## A comparison of defect formation energy and density of states near the Fermi level across point defects in crystals that contain copper

The table below collects the defect formation energy and density of states near the Fermi level of 9 point defects in crystals that contain copper, all of which were calculated with PBE in VASP 6.6.1.

```
crystal     crystal structure                                              defect  defect formation energy (eV)  DOS within 0.4 eV of the Fermi level (states/eV per atom)
Hf2CuSb3                P-4m2                        Hf vacancy, cell of 23 atoms                         2.334                                                       0.55
Cr2CuS4                spinel                        Cu vacancy, cell of 27 atoms                         1.232                                                       0.45
Al3NiCuIr                P4mm                 Al-on-Ir antisite, cell of 24 atoms                         2.281                                                       0.29
CaCuO2                 P4/mmm                        Ca vacancy, cell of 31 atoms                         6.840                                                       0.35
Cu                        fcc                        Cu vacancy, cell of 26 atoms                         0.951                                                       0.28
CoCuSi4                  R-3m  Cu-on-Si antisite (10-fold site), cell of 24 atoms                         0.428                                                       0.34
Cd5Cu2               P6_3/mmc         Cu vacancy (12-fold site), cell of 27 atoms                         0.327                                                       0.28
SrHfCu2Sb4               P4mm          Sb vacancy (site 2 of 3), cell of 31 atoms                         0.686                                                       0.37
CuO                  P4_2/mmc                        Cu vacancy, cell of 31 atoms                         0.139                                                       0.55
```

The highest defect formation energy in the table is found for the Ca vacancy in CaCuO2, namely 6.840 eV, and the lowest for the Cu vacancy in CuO, namely 0.139 eV. The density of states near the Fermi level offers little guidance as to the defect formation energy here, since the two show no clear connection across the table.

The defect energies are those of neutral defects, with atoms exchanged with the pure elements.